Calculated ionisation energy and band gap for films that contain cadmium

For 9 films that contain cadmium, the table gives the ionisation energy and band gap as calculated with PBEsol in CP2K. The structures were relaxed beforehand with r2SCAN, a different method.

| crystal | crystal structure | film | ionisation energy (eV) | band gap (eV) |
|---|---|---|---|---|
| Ga4CdBi4S(010) | R3m | 6.6 Å | 4.390 | 0.15 |
| Zn2CdO3(110) | I4/mmm | 6.7 Å | 5.046 | 0.25 |
| BaCdSbF(100) | P4/nmm | 9.1 Å | 3.096 | 0.77 |
| BaCdAsF(100) | P4/nmm | 4.4 Å | 3.666 | 0.81 |
| CdPb4Te5(110) | I4/m | 7.1 Å | 4.336 | 0.89 |
| ZnCd2Hg3Te3S3(010) | Cm | 6.5 Å | 5.309 | 0.96 |
| Cd2SeS(11-20) | R-3m | 3.9 Å | 5.282 | 1.03 |
| CdTe(10-10) | wurtzite | 11.9 Å | 5.273 | 1.20 |
| MgCdTe2(11-20) | R3m | 6.9 Å | 5.490 | 1.93 |

On the whole, the band gap is larger where the ionisation energy is higher. Ga4CdBi4S(010) and BaCdSbF(100) are an exception. With 4.390 eV against 3.096 eV, Ga4CdBi4S(010) has the higher ionisation energy, yet its band gap of 0.15 eV is smaller than the 0.77 eV of BaCdSbF(100). Of all entries, MgCdTe2(11-20) has the largest band gap (1.93 eV) and Ga4CdBi4S(010) the smallest band gap (0.15 eV).